## Calculated electron affinity and band gap of films with (11-20) faces that contain tellurium

This entry gives the calculated electron affinity and band gap for 7 films with (11-20) faces that contain tellurium, obtained with PBE in GPAW 26.7.0. The geometries rest on a prior relaxation with r2SCAN, a different method from the one used for the values.

```json
[
  {"crystal": "MgTe(11-20)", "crystal structure": "wurtzite", "film": "13.8 Å", "electron affinity (eV)": 3.31, "band gap (eV)": 2.58},
  {"crystal": "ZnCdTe2(11-20)", "crystal structure": "P3m1", "film": "6.6 Å", "electron affinity (eV)": 3.43, "band gap (eV)": 2.00},
  {"crystal": "HgCdTe2(11-20)", "crystal structure": "R3m", "film": "4.7 Å", "electron affinity (eV)": 3.31, "band gap (eV)": 1.79},
  {"crystal": "Zn2TeSe(11-20)", "crystal structure": "R3m", "film": "8.3 Å", "electron affinity (eV)": 3.66, "band gap (eV)": 1.75},
  {"crystal": "ZnCdTeSe(11-20)", "crystal structure": "R3m", "film": "8.6 Å", "electron affinity (eV)": 3.97, "band gap (eV)": 1.50},
  {"crystal": "MgHgTeSe(11-20)", "crystal structure": "R3m", "film": "8.9 Å", "electron affinity (eV)": 3.97, "band gap (eV)": 1.48},
  {"crystal": "CdHgTeS(11-20)", "crystal structure": "P3m1", "film": "8.7 Å", "electron affinity (eV)": 4.35, "band gap (eV)": 1.18}
]
```

In most pairs of crystals, the one with the larger electron affinity has the smaller band gap. Against the trend, the band gap of ZnCdTe2(11-20) is larger than that of HgCdTe2(11-20), 2.00 eV against 1.79 eV, although its electron affinity is larger, 3.43 eV against 3.31 eV.